## Computed maximum atomic spin moment and gap between filled and empty levels of selected point defects in crystals that contain nitrogen

The table below gives the maximum atomic spin moment and gap between filled and empty levels of 10 point defects in crystals that contain nitrogen. All values were calculated with HSE06 in VASP 6.6.1. The calculations used structures that had first been relaxed with PBEsol.

| crystal | crystal structure | defect | max. spin moment of an atom (μB) | gap between filled and empty levels (eV) |
|---|---|---|---|---|
| LiH2N | I-4 | H vacancy (site 1 of 2), cell of 31 atoms | 0.6 | 2.76 |
| GaInN2 | P3m1 | Ga vacancy (site 2 of 2), cell of 31 atoms | 0.6 | 0.92 |
| AlIn5N6 | R3 | In vacancy (site 1 of 3), cell of 23 atoms | 0.5 | 0.52 |
| Ga2In3N5 | R3m | In vacancy (site 1 of 3), cell of 29 atoms | 0.6 | 0.37 |
| AlBN2 | C222 | C-doped, +3% biaxial strain in the (110) plane, cell of 32 atoms | 0.2 | 0.23 |
| AlGaPN | P3m1 | Pb-doped, cell of 32 atoms | 0.1 | 0.20 |
| Li3N | P6/mmm | Pt-doped, +1% biaxial strain in the (0001) plane, cell of 32 atoms | 0.4 | 0.00 |
| Si3Ge3N8 | R3 | N vacancy (next to 3 Si), cell of 27 atoms | 0.1 | 0.00 |
| Ge2SiN4 | P2_1/m | Al-doped, cell of 28 atoms | 0.2 | 0.00 |
| Ge3N4 | P6_3/m | In-doped, cell of 28 atoms | 0.2 | 0.00 |

As a rule, the maximum atomic spin moment is larger where the gap between filled and empty levels is larger, though the rule is not strict. One exception is Pb-doped AlGaPN. Its gap between filled and empty levels is larger than that of Pt-doped Li3N (0.20 eV against 0.00 eV), and still its maximum atomic spin moment, at 0.1 μB, is smaller than that of Pt-doped Li3N, at 0.4 μB.